Overview of the calculated density, formation energy and mean nearest-neighbour distance of crystals of space group P3m1 that contain selenium

The density, formation energy and mean nearest-neighbour distance reported here for 10 crystals of space group P3m1 that contain selenium are calculated values. They were obtained with VASP, using PBE+D3(BJ). The mean atomic mass depends only on the chemical formula and is therefore not a result of the calculations.

| crystal | density (g/cm³) | formation energy (eV/atom) | mean nearest-neighbour distance (Å) | mean atomic mass (u) |
|---|---|---|---|---|
| Ge3Se4S2 | 5.18 | -0.2002 | 2.511 | 66.43 |
| In2Se3 | 5.23 | -0.2095 | 2.590 | 93.31 |
| W2Sn2Se7S | 7.55 | -0.2600 | 2.622 | 99.16 |
| GaBi5Te5Se4 | 7.68 | -0.2721 | 2.954 | 137.90 |
| Pt4Se5S3 | 9.40 | -0.4006 | 2.470 | 105.95 |
| ZrPt3Se4S4 | 7.89 | -0.6799 | 2.489 | 93.38 |
| WSeS | 8.78 | -0.7410 | 2.462 | 98.29 |
| HfTiSn3Se5S5 | 5.48 | -0.7939 | 2.600 | 75.84 |
| Hf4Te2Se5S | 7.76 | -1.2438 | 2.677 | 116.34 |
| Zr2TiSe3S3 | 4.75 | -1.4011 | 2.553 | 62.60 |

A systematic dependence of the formation energy on the density cannot be identified from these data. The highest formation energy in the table is found for Ge3Se4S2, at -0.2002 eV/atom, and the lowest for Zr2TiSe3S3, at -1.4011 eV/atom.